We calculated the c-axis lattice thermal conductivity at 300 K, mean nearest-neighbour distance and formation energy of 13 crystals of three elements. The calculations used PET-MAD-S 1.6 and were run in UPET 0.3.1.

```json
[
  {"crystal": "MgCd2S3 (I-4m2)", "c-axis lattice thermal conductivity at 300 K (W/(m K))": 7, "mean nearest-neighbour distance (Å)": 2.50, "formation energy (eV/atom)": -1.111},
  {"crystal": "TiSnC2 (P-4m2)", "c-axis lattice thermal conductivity at 300 K (W/(m K))": 43, "mean nearest-neighbour distance (Å)": 2.09, "formation energy (eV/atom)": 0.230},
  {"crystal": "Cd6SeS5 (P3m1)", "c-axis lattice thermal conductivity at 300 K (W/(m K))": 5, "mean nearest-neighbour distance (Å)": 2.55, "formation energy (eV/atom)": -0.814},
  {"crystal": "Zn5Cd2Te7 (R3m)", "c-axis lattice thermal conductivity at 300 K (W/(m K))": 4, "mean nearest-neighbour distance (Å)": 2.67, "formation energy (eV/atom)": -0.572},
  {"crystal": "Al4GaN5 (I-4)", "c-axis lattice thermal conductivity at 300 K (W/(m K))": 92, "mean nearest-neighbour distance (Å)": 1.90, "formation energy (eV/atom)": -1.445},
  {"crystal": "Al4AsP3 (P-4m2)", "c-axis lattice thermal conductivity at 300 K (W/(m K))": 41, "mean nearest-neighbour distance (Å)": 2.39, "formation energy (eV/atom)": -0.701},
  {"crystal": "InAlSb2 (R3m)", "c-axis lattice thermal conductivity at 300 K (W/(m K))": 13, "mean nearest-neighbour distance (Å)": 2.71, "formation energy (eV/atom)": -0.235},
  {"crystal": "Sr2AsBr (R-3m)", "c-axis lattice thermal conductivity at 300 K (W/(m K))": 1, "mean nearest-neighbour distance (Å)": 3.14, "formation energy (eV/atom)": -1.913},
  {"crystal": "AlBP2 (R3m)", "c-axis lattice thermal conductivity at 300 K (W/(m K))": 86, "mean nearest-neighbour distance (Å)": 2.08, "formation energy (eV/atom)": -0.340},
  {"crystal": "Al4GaN5 (R-3m)", "c-axis lattice thermal conductivity at 300 K (W/(m K))": 13, "mean nearest-neighbour distance (Å)": 2.03, "formation energy (eV/atom)": -1.225},
  {"crystal": "Si3Ge3N8 (R-3m)", "c-axis lattice thermal conductivity at 300 K (W/(m K))": 53, "mean nearest-neighbour distance (Å)": 1.83, "formation energy (eV/atom)": -0.548},
  {"crystal": "Sr2PBr (R-3m)", "c-axis lattice thermal conductivity at 300 K (W/(m K))": 1, "mean nearest-neighbour distance (Å)": 3.09, "formation energy (eV/atom)": -1.888},
  {"crystal": "AlInP2 (R3m)", "c-axis lattice thermal conductivity at 300 K (W/(m K))": 27, "mean nearest-neighbour distance (Å)": 2.41, "formation energy (eV/atom)": -0.526}
]
```

Of the crystals in the table, 3 contain cadmium. They average 5 W/(m K) in c-axis lattice thermal conductivity at 300 K. The remaining crystals average 37 W/(m K). Crystals with a higher c-axis lattice thermal conductivity at 300 K mostly have a smaller mean nearest-neighbour distance. An exception to the trend: Al4AsP3 has a higher c-axis lattice thermal conductivity at 300 K than Al4GaN5 (R-3m) (41 W/(m K) against 13 W/(m K)), but a larger mean nearest-neighbour distance (2.39 Å against 2.03 Å).